Below you'll find work function, mean nearest-neighbour distance and density of states near the Fermi level for 6 films with (10-10) faces. These are calculated values. I used SIESTA with optB88-vdW.

```
crystal         crystal structure                    film  work function (eV)  mean nearest-neighbour distance (Å)  DOS within 0.2 eV of the Fermi level (states/eV per atom)
IrTe2(10-10)            CdI2 type                   3.4 Å               5.233                               2.6406                                                      1.565
Pt2GeSn(10-10)                  –  7 Å, Ge at the surface               4.676                               2.6439                                                      0.553
CoNi(10-10)                  R-3m                   5.6 Å               4.497                               2.4089                                                      1.464
PtSn(10-10)                     –  7 Å, Sn at the surface               4.294                               2.7323                                                      0.675
Pt2SnPb(10-10)                  –  7 Å, Pb at the surface               3.964                               2.7587                                                      0.843
InPt2Sn(10-10)                  –  7 Å, In at the surface               3.880                               2.7314                                                      0.532
```

For mean nearest-neighbour distance, Pt2SnPb(10-10) is at the top with 2.7587 Å. CoNi(10-10) is at the bottom with 2.4089 Å. If you sort by work function, the mean nearest-neighbour distance mostly drops as you go. A larger work function tends to mean a smaller mean nearest-neighbour distance. The trend breaks for IrTe2(10-10) and CoNi(10-10). Their work functions are 5.233 eV and 4.497 eV, their mean nearest-neighbour distances 2.6406 Å and 2.4089 Å. So IrTe2(10-10) has the larger work function but a larger mean nearest-neighbour distance.